We have now completed PBEsol calculations in VASP for 8 films with (100) faces, and the table below gives the resulting work function and surface energy for each of them.

```
crystal,crystal structure,film,work function (eV),surface energy (J/m²)
TaNbN2(100),Imm2,10.1 Å,4.821,3.59
HfV3(100),Cmmm,9.2 Å,3.566,2.11
Ti2N(100),I4_1/amd,10.3 Å,3.333,2.10
NiCu(100),C2/m,4.0 Å,5.118,1.94
La3Ni2B2N3(100),I4/mmm,5.6 Å,2.752,1.73
InCuF4(100),C2/m,10.3 Å,5.260,0.68
GeSn(100),C2/m,5.4 Å,4.170,0.45
GaSn2Pb2(100),P2/c,6.1 Å,3.679,0.39
```

The work function and the surface energy do not appear to be connected in any clear way for these crystals. On average, the surface energy is 2.47 J/m² among the 3 crystals that contain nitrogen, compared with 1.11 J/m² among the rest of the table.